### Degree of spin polarisation near the Fermi level and maximum atomic spin moment of crystals of space group P2_13

Using VASP at the PBE level, we calculated the degree of spin polarisation near the Fermi level and maximum atomic spin moment of 6 crystals of space group P2_13. The values are listed below. The mean atomic mass needs no calculation, since it follows from the formula alone.

```json
[
  {"crystal": "FeGe", "degree of spin polarisation (%)": 73.64, "max. spin moment of an atom (μB)": 1.2, "mean atomic mass (u)": 64.24},
  {"crystal": "FePb", "degree of spin polarisation (%)": 56.79, "max. spin moment of an atom (μB)": 2.6, "mean atomic mass (u)": 131.52},
  {"crystal": "MnPb", "degree of spin polarisation (%)": 45.31, "max. spin moment of an atom (μB)": 3.6, "mean atomic mass (u)": 131.07},
  {"crystal": "MnGa", "degree of spin polarisation (%)": 27.11, "max. spin moment of an atom (μB)": 2.8, "mean atomic mass (u)": 62.33},
  {"crystal": "MnGe", "degree of spin polarisation (%)": 26.53, "max. spin moment of an atom (μB)": 2.2, "mean atomic mass (u)": 63.78},
  {"crystal": "CrSi", "degree of spin polarisation (%)": 9.88, "max. spin moment of an atom (μB)": 0.4, "mean atomic mass (u)": 40.04}
]
```

Crystals with a higher mean atomic mass tend to have a higher degree of spin polarisation near the Fermi level as well, although the trend is not perfect. FePb and FeGe go against this tendency. The mean atomic mass is higher for FePb (131.52 u) than for FeGe (64.24 u), whereas the degree of spin polarisation near the Fermi level of FePb, 56.79 %, is lower than that of FeGe, 73.64 %. The highest degree of spin polarisation near the Fermi level here is that of FeGe, 73.64 %, and the lowest is found for CrSi, 9.88 %. Compare FeGe and MnGe. Their mean atomic masses are close, 64.24 u and 63.78 u, yet their degrees of spin polarisation near the Fermi level are not: 73.64 % for FeGe against 26.53 % for MnGe.